Table of mean nearest-neighbour distance, band gap and maximum atomic spin moment, sheets that contain bromine

Below are mean nearest-neighbour distance, band gap and maximum atomic spin moment of 10 sheets that contain bromine. The values come from LDA calculations run in SIESTA.

| crystal | form | mean nearest-neighbour distance (Å) | band gap (eV) | max. spin moment of an atom (μB) |
|---|---|---|---|---|
| CuBr2 | single layer | 2.5239 | 0.0 | 0.257 |
| CdNi2Br6 | single layer | 2.5148 | 0.6 | 1.311 |
| NiBrCl | single layer | 2.3920 | 0.4 | 1.335 |
| CoBr2 | single layer | 2.5021 | 0.0 | 2.274 |
| Zn3CoBr8 | single layer | 2.5402 | 0.0 | 2.325 |
| Cr4SBr4O3 | single layer | 2.1499 | 0.3 | 2.821 |
| Cr4S3Br4O | single layer | 2.2573 | 0.2 | 2.864 |
| Zn3FeBr8 | single layer | 2.5638 | 0.0 | 3.387 |
| FeBr2 | turned 180°, Br over a deeper Br | 2.5545 | 0.0 | 3.479 |
| MnBr2 | single layer | 2.6254 | 0.9 | 4.436 |

With mean nearest-neighbour distance of 2.5239 Å and 2.5148 Å, CuBr2 and CdNi2Br6 are near twins in that respect. In band gap they differ: 0.0 eV and 0.6 eV. Within these crystals, mean nearest-neighbour distance says little about band gap.